## Computed maximum atomic spin moment, formation energy and volume per atom of selected crystals that contain fluorine

Listed below are the calculated maximum atomic spin moment, formation energy and volume per atom of 10 crystals that contain fluorine. The calculations were done with PBE+U in VASP 6.6.1. The mean atomic mass in the table is not a result of the calculations. It follows directly from the chemical formula.

| crystal | structure | max. spin moment of an atom (μB) | formation energy (eV/atom) | volume per atom (Å³) | mean atomic mass (u) |
|---|---|---|---|---|---|
| Cs2MnFeF6 | R3m | 4.7 | -2.890 | 17.84 | 49 |
| BaMnCuF6 | P-31c | 4.6 | -2.986 | 16.52 | 41 |
| SrFe2F8 | I422 | 4.4 | -2.921 | 14.89 | 32 |
| BaNaMnF6 | Cc | 3.8 | -3.344 | 17.02 | 37 |
| FePtF4 | I4/mcm | 3.8 | -1.800 | 12.57 | 54 |
| Rb2VCrF8 | P2/c | 2.9 | -3.163 | 16.09 | 35 |
| CoCuF3 | R-3c | 2.8 | -1.811 | 12.10 | 36 |
| VCoO2F2 | Ama2 | 2.7 | -2.392 | 11.39 | 30 |
| Li2Ni2F7 | Ima2 | 2.3 | -2.481 | 11.92 | 24 |
| Na5VF8 | R-3m | 1.9 | -3.060 | 14.97 | 23 |

Looking down the table, one sees that the maximum atomic spin moment mostly follows the mean atomic mass: crystals with a higher mean atomic mass usually have a larger maximum atomic spin moment. A comparison of FePtF4 with BaMnCuF6 runs against this tendency: FePtF4 has a higher mean atomic mass (54 u against 41 u), and yet its maximum atomic spin moment, 3.8 μB, is smaller than the 4.6 μB of BaMnCuF6. Averaged over the 3 crystals that contain manganese, the maximum atomic spin moment is 4.4 μB. For the others, the mean is 3.0 μB.

Calculations of this kind do not show whether all of these crystals can be made, and some of them exist only on paper.